Below are electronic permittivity and elastic constant C44 of 12 crystals that contain lanthanum. All values come from PBEsol calculations run in the unnamed code.

```
crystal,structure,electronic relative permittivity,C44 (GPa)
La2MgSiO6,R-3,4.74,88.26
La2MgHfO6,R3,4.77,70.34
La2O3,P-3m1,4.89,64.23
La2ZnSiO6,R-3,4.97,64.19
La2HS2F,P-6m2,6.75,53.00
La2HSeSF,P-6m2,7.11,52.12
CaLa2SiO6,R-3,4.73,49.87
La2CdSiO6,R-3,4.93,31.23
LaScO3,P-6m2,4.01,23.23
LaAgO2,R-3m,4.95,8.66
LaH2F,P6/mmm,3.97,4.00
LaTeF,P6_3mc,6.55,2.35
```

No clear link between the electronic permittivity and the elastic constant C44 is visible here. With almost equal electronic permittivity, 4.74 for La2MgSiO6 and 4.73 for CaLa2SiO6, the two still differ clearly in elastic constant C44, at 88.26 GPa and 49.87 GPa. These calculations do not show whether all of these crystals can be made, and some exist only on paper.